**Fermi velocity and density of states near the Fermi level of crystals of two elements**

We calculated the Fermi velocity and density of states near the Fermi level of 12 crystals of two elements at the r2SCAN+rVV10 level with VASP. The values are listed in the table below. All calculations used structures that had been relaxed beforehand with r2SCAN. The mean atomic mass listed in the table is not a calculated quantity but follows directly from the chemical formula.

| crystal | mean Fermi velocity (×10⁵ m/s) | mean atomic mass (u) | DOS within 0.2 eV of the Fermi level (states/eV per atom) |
|---|---|---|---|
| CdAg (CsCl type) | 15.624 | 110.1 | 0.2 |
| ZrN (rock salt) | 10.505 | 52.6 | 0.3 |
| WMo2 (Fmmm) | 7.630 | 125.2 | 0.5 |
| HfBe2 (P6/mmm) | 5.586 | 65.5 | 0.5 |
| IrRu (P-3m1) | 5.380 | 146.6 | 0.8 |
| NiB (Cmcm) | 5.084 | 34.8 | 0.3 |
| ZrSi (Cmmm) | 4.787 | 59.7 | 0.4 |
| ZrHg3 (Cu3Au type) | 3.986 | 173.2 | 0.8 |
| AgIr (Cmmm) | 3.817 | 150.0 | 1.1 |
| VPt (Pmma) | 3.255 | 123.0 | 1.0 |
| ZrTi2 (P-6m2) | 2.396 | 62.3 | 1.0 |
| Y2C (R-3m) | 2.290 | 63.3 | 0.8 |

Across the table, the Fermi velocity is highest for CdAg (15.624 ×10⁵ m/s) and lowest for Y2C (2.290 ×10⁵ m/s). Crystals with a higher density of states near the Fermi level generally have a lower Fermi velocity, although the trend is not without exceptions. The trend does not hold for WMo2 and NiB. The density of states near the Fermi level is higher for WMo2 (0.5 states/eV per atom) than for NiB (0.3 states/eV per atom), but the Fermi velocity of WMo2, 7.630 ×10⁵ m/s, is higher than the 5.084 ×10⁵ m/s of NiB. The same departure from the trend is seen for AgIr and Y2C: the density of states near the Fermi level is higher for AgIr (1.1 states/eV per atom) than for Y2C (0.8 states/eV per atom), but the Fermi velocity of AgIr (3.817 ×10⁵ m/s) is higher than that of Y2C (2.290 ×10⁵ m/s).